Crystals that contain indium: mean nearest-neighbour distance, formation energy and maximum zone-centre phonon frequency without LO shift

Calculations with PET-MAD-S 1.6, run in UPET 0.3.1, supply the mean nearest-neighbour distance, formation energy and maximum zone-centre phonon frequency without LO shift of the 8 crystals that contain indium in the table.

| crystal | structure | mean nearest-neighbour distance (Å) | formation energy (eV/atom) | max. phonon at Γ, no LO shift (cm⁻¹) |
|---|---|---|---|---|
| YInAg2H8 | I-4 | 1.91 | 0.077 | 1444.21 |
| GaInTe2H2 | Pmm2 | 2.24 | 0.193 | 1390.58 |
| GaIn4N5 | R-3m | 2.27 | 0.032 | 579.43 |
| Al2InBAs4 | Pm | 2.30 | -0.272 | 564.86 |
| GaIn2SbP2 | I4mm | 2.62 | 0.061 | 296.28 |
| CsRbLiInCl6 | F-43m | 2.75 | -1.953 | 289.53 |
| GaInTe2 | I4/mcm | 2.84 | -0.372 | 229.20 |
| In3Au | Pmm2 | 2.98 | -0.030 | 130.74 |

As a rule, the crystals with the higher maximum zone-centre phonon frequency without LO shift also show the higher formation energy. Compare CsRbLiInCl6 with In3Au: the maximum zone-centre phonon frequency without LO shift of CsRbLiInCl6, 289.53 cm⁻¹, exceeds that of In3Au, 130.74 cm⁻¹, yet the formation energy of CsRbLiInCl6, -1.953 eV/atom, is lower than the -0.030 eV/atom of In3Au. The formation energy ranges from -1.953 eV/atom for CsRbLiInCl6 to 0.193 eV/atom for GaInTe2H2.